## Band gaps of crystals that contain titanium

The table below lists the band gaps of 9 crystals that contain titanium, as calculated with r2SCAN+rVV10 in VASP. The structural parameters on which these values rest were obtained in an earlier relaxation with PBEsol. The column giving the mean atomic mass follows from the formula and therefore carries no computational uncertainty.

```
crystal             band gap (eV)  mean atomic mass (u)
TiO2 (fluorite)               1.5                    27
TiO2 (I4_1/amd)               2.5                    27
Ca2ZrTiO6 (P4/mmm)            2.1                    32
KLaTi2O6 (Amm2)               2.3                    37
Zr4TiO10 (I4/mmm)             1.8                    38
Sr3TiRuO7 (I4mm)              0.0                    44
Zr2TiN3 (P-3m1)               0.0                    45
ZrTiSi2Ge2 (F222)             0.0                    57
TiTaAl3Ni3 (R3m)              0.0                    61
```

Taken as a whole, the data suggest that a higher mean atomic mass is usually accompanied by a smaller band gap. An exception is KLaTi2O6 compared with TiO2 (fluorite): its mean atomic mass is higher, 37 u against 27 u, yet its band gap, 2.3 eV, is larger than the 1.5 eV of TiO2 (fluorite). The 6 crystals that contain oxygen have a mean band gap of 1.7 eV, against 0.0 eV for the remaining entries. These results do not indicate whether every crystal listed can be prepared. Some of them have not been made and exist only in calculations.